**Crystals that contain oxygen: formation energy and density of states near the Fermi level**

Calculated formation energy and density of states near the Fermi level are tabulated for 9 crystals that contain oxygen. Calculations were done with WC in SIESTA.

```json
[
  {"crystal": "Ba2TiNbO6 (Fm-3m)", "formation energy (eV/atom)": -3.235, "DOS within 0.2 eV of the Fermi level (states/eV per atom)": 0.212},
  {"crystal": "TiO (C2/m)", "formation energy (eV/atom)": -2.721, "DOS within 0.2 eV of the Fermi level (states/eV per atom)": 0.387},
  {"crystal": "Ca2LiOsO6 (Fm-3m)", "formation energy (eV/atom)": -2.174, "DOS within 0.2 eV of the Fermi level (states/eV per atom)": 0.399},
  {"crystal": "NbSeO (Cmmm)", "formation energy (eV/atom)": -1.582, "DOS within 0.2 eV of the Fermi level (states/eV per atom)": 0.546},
  {"crystal": "NbO2 (I4_1/amd)", "formation energy (eV/atom)": -2.741, "DOS within 0.2 eV of the Fermi level (states/eV per atom)": 0.243},
  {"crystal": "CaCuSeO (Cmcm)", "formation energy (eV/atom)": -1.438, "DOS within 0.2 eV of the Fermi level (states/eV per atom)": 0.401},
  {"crystal": "La2GePbO6 (P4/mmm)", "formation energy (eV/atom)": -1.935, "DOS within 0.2 eV of the Fermi level (states/eV per atom)": 0.550},
  {"crystal": "NbRuO4 (Cmmm)", "formation energy (eV/atom)": -1.958, "DOS within 0.2 eV of the Fermi level (states/eV per atom)": 0.670},
  {"crystal": "RbO (rock salt)", "formation energy (eV/atom)": -0.600, "DOS within 0.2 eV of the Fermi level (states/eV per atom)": 3.394}
]
```

A higher density of states near the Fermi level mostly goes with a higher formation energy here. Compare NbRuO4 (density of states near the Fermi level 0.670 states/eV per atom, formation energy -1.958 eV/atom) with CaCuSeO (density of states near the Fermi level 0.401 states/eV per atom, formation energy -1.438 eV/atom). NbRuO4 has the higher density of states near the Fermi level, yet the lower formation energy. The highest density of states near the Fermi level is found for RbO (3.394 states/eV per atom), the lowest for Ba2TiNbO6 (0.212 states/eV per atom).